Values of formation energy and volume per atom for 9 crystals that contain tin are given below. They were calculated with CP2K at the rev-vdW-DF2 level. The mean atomic mass needs no calculation. It is fixed by the formula.

\begin{tabular}{lrrrr}
\hline
crystal & structure & formation energy (eV/atom) & mean atomic mass (u) & volume per atom (Å³) \\
\hline
SnPbSeS & P4/mmm & -0.573 & 109 & 28.2 \\
W3SnSe8 & Pmm2 & -0.268 & 108 & 22.7 \\
ScGeSnSbSe5 & P3m1 & -0.699 & 84 & 25.8 \\
GeSn5C4 & P3m1 & 0.842 & 71 & 19.1 \\
SnGeSiC & P3m1 & 0.559 & 58 & 19.3 \\
Nb3SnS8 & P-4m2 & -0.700 & 54 & 20.0 \\
SiSnC2 & R3m & 0.697 & 43 & 14.0 \\
Si4GeSn2C5 & Cm & 0.357 & 40 & 14.0 \\
Li7Sn2 & Cmmm & -0.364 & 32 & 18.2 \\
\hline
\end{tabular}

Where the volume per atom is larger, the mean atomic mass is mostly higher too. An exception: Nb3SnS8 has a larger volume per atom than GeSn5C4 (20.0 Å³ against 19.1 Å³), yet its mean atomic mass of 54 u is lower than the 71 u of GeSn5C4. Averaged over the 3 crystals that contain selenium, the volume per atom is 25.6 Å³. Over the remaining crystals it is 17.4 Å³.